Table of volume per atom and formation energy for crystals of space group Cmc2_1

Calculations with PBE+U, run in VASP, provide the volume per atom and formation energy of the 16 crystals of space group Cmc2_1 below.

| crystal | volume per atom (Å³) | formation energy (eV/atom) |
|---|---|---|
| NaLiFeO2 | 12.6 | −1.63 |
| EuNiF4 | 14.1 | −3.23 |
| V2PbBi2O9 | 13.6 | −2.00 |
| Sr2NbVO7 | 13.8 | −3.06 |
| V2GeO5 | 11.3 | −2.26 |
| CrBi2O5 | 15.2 | −1.79 |
| CaV3FeO8 | 11.7 | −2.44 |
| SrCrCo4O7 | 12.3 | −1.76 |
| LaTbFeO4 | 13.9 | −3.12 |
| Cs2LiVO4 | 20.0 | −2.39 |
| NaNiAgO2 | 12.4 | −0.89 |
| CaMg2Mn2O7 | 10.4 | −2.52 |
| Gd2CdP2 | 22.9 | −0.90 |
| ScCrInO5 | 13.1 | −2.55 |
| CaV2Mn2O7 | 11.2 | −2.51 |
| Na2Mn3SnO8 | 12.0 | −1.94 |

At 22.9 Å³, the volume per atom of Gd2CdP2 is the largest in the table. The smallest volume per atom belongs to CaMg2Mn2O7, with 10.4 Å³. In these crystals, the volume per atom does not follow the formation energy in any clear way. Averaged over the 3 crystals that contain calcium, the volume per atom is 11.1 Å³. The remaining crystals average 14.4 Å³. A similar formation energy does not mean a similar volume per atom: NaNiAgO2 has −0.89 eV/atom and 12.4 Å³, Gd2CdP2 has −0.90 eV/atom and 22.9 Å³.